**Computed change in volume per atom, distance to the site's neighbours and density of states near the Fermi level for zirconium-doped crystals that contain nickel**

Calculations with PBEsol in the unnamed code have now been completed for 6 zirconium-doped crystals that contain nickel, and the table presents the resulting change in volume per atom, distance to the site's neighbours and density of states near the Fermi level.

```
crystal     crystal structure                      defect  change in volume (%)  mean distance to neighbours (Å)  DOS within 0.4 eV of the Fermi level (states/eV per atom)
TiCo2NiSi5               Imm2  Zr-doped, cell of 36 atoms                 1.478                             2.64                                                      0.390
CaAl2Ni3               P6/mmm  Zr-doped, cell of 36 atoms                -1.372                             3.07                                                      0.496
HfNi2             cubic Laves  Zr-doped, cell of 24 atoms                 0.229                             2.87                                                      0.782
Nb2Ni                  I4/mcm  Zr-doped, cell of 24 atoms                 0.900                             3.00                                                      1.058
FeNi3              Cu3Au type  Zr-doped, cell of 32 atoms                 2.519                             2.56                                                      0.831
NiSi2                fluorite  Zr-doped, cell of 24 atoms                 5.568                             2.62                                                      0.377
```

On the whole, change in volume per atom and distance to the site's neighbours move in opposite directions across the table, although individual crystals depart from this. Zr-doped Nb2Ni and Zr-doped HfNi2 form an exception: the larger change in volume per atom belongs to Zr-doped Nb2Ni (0.900 %, compared with 0.229 %), whereas its distance to the site's neighbours (3.00 Å) is larger than that of Zr-doped HfNi2 (2.87 Å). Among all entries, the change in volume per atom is largest for Zr-doped NiSi2, with 5.568 %, and smallest for Zr-doped CaAl2Ni3, with -1.372 %.